Calculated electron affinity, band gap and ionisation energy of films with (10-10) faces

For 9 films with (10-10) faces, the electron affinity, band gap and ionisation energy were calculated with PBE using GPAW. The results are collected in the following table. All calculations were performed on structures that had been relaxed beforehand with PBEsol.

| crystal | crystal structure | film | electron affinity (eV) | band gap (eV) | ionisation energy (eV) |
|---|---|---|---|---|---|
| InSb(10-10) | wurtzite | 12.0 Å | 3.7 | 0.67 | 4.383 |
| Ge(10-10) | P6_3/mmc | 3.5 Å, H-capped | 3.1 | 1.58 | 4.707 |
| PbSnS2(10-10) | R-3m | 7.1 Å | 4.0 | 0.74 | 4.780 |
| InAs(10-10) | wurtzite | 14.9 Å | 4.4 | 0.45 | 4.827 |
| SiC(10-10) | wurtzite | 10.7 Å, H-capped | 2.0 | 2.85 | 4.860 |
| InN(10-10) | wurtzite | 9.2 Å | 4.7 | 0.33 | 5.080 |
| ZnTe(10-10) | – | 7 Å, Te at the surface | 3.2 | 1.91 | 5.156 |
| CdSe(10-10) | wurtzite | 11.2 Å | 4.5 | 1.19 | 5.649 |
| LiAuF6(10-10) | R-3 | 4.3 Å | 7.1 | 0.27 | 7.412 |

The largest band gap in the table belongs to SiC(10-10) (2.85 eV), the smallest to LiAuF6(10-10) (0.27 eV). As a rule, the crystals whose band gap is larger are those whose electron affinity is smaller. The tendency is not without exceptions. One departure from the trend concerns CdSe(10-10) and InSb(10-10). With a band gap of 1.19 eV, CdSe(10-10) lies above InSb(10-10) at 0.67 eV, but its electron affinity, 4.5 eV, is larger than that of InSb(10-10), 3.7 eV. Dividing the table into the 3 crystals that contain indium and the remainder gives mean band gaps of 0.48 eV and 1.42 eV, respectively.